The transverse speed of sound, elastic constant C12 and elastic constant C44 given here for 16 crystals that contain oxygen were obtained by calculation, with rigid-ion Morse as the method and LAMMPS as the code.

```
crystal             structure  transverse speed of sound (km/s)  C12 (GPa)  C44 (GPa)
Ba4CaSn5O15            P4/mmm                             3.642       97.4      90.31
Ba2CaSn3O9              P-3m1                             3.701       94.2      87.62
Mg3ZnO4                  P3m1                             3.064      120.7      32.07
Ba2ZrSnO6               Fm-3m                             3.792       94.4      89.98
SrCaTi2O6               Fm-3m                             4.718      124.1     124.04
Sc2ZnO4                spinel                             4.154      125.4      85.57
Ba3ZrSn2O9              P-3m1                             3.718       97.7      96.71
Mg3ZnGe2O8              P-3m1                             2.898       89.2      52.83
Zr2CoNiO6                  R3                             3.281      122.2      47.28
MgCr4NiO8               F-43m                             3.942      154.3      93.42
Mg2SiO4                spinel                             5.351      124.1     107.39
MgTiO3       cubic perovskite                             5.345      111.1     111.09
Cr3FeO6                    R3                             4.678      167.0     126.16
SrTiO3                 P4/mbm                             4.368      125.9     125.90
BaCaTiO4                 I4mm                             3.005       77.4      26.30
TiO2                   rutile                             5.583      160.3     134.83
```

Comparing the columns shows that a higher elastic constant C44 mostly accompanies a higher transverse speed of sound, even if the pattern has exceptions. A counterexample appears with Sc2ZnO4 and Ba4CaSn5O15: with 4.154 km/s against 3.642 km/s, Sc2ZnO4 has the higher transverse speed of sound, and still its elastic constant C44 is lower, at 85.57 GPa compared with 90.31 GPa. The highest transverse speed of sound in this set belongs to TiO2 (5.583 km/s), and the lowest transverse speed of sound belongs to Mg3ZnGe2O8 (2.898 km/s). Calculations of this kind do not show whether all of these crystals can be made, and some of them exist only on paper.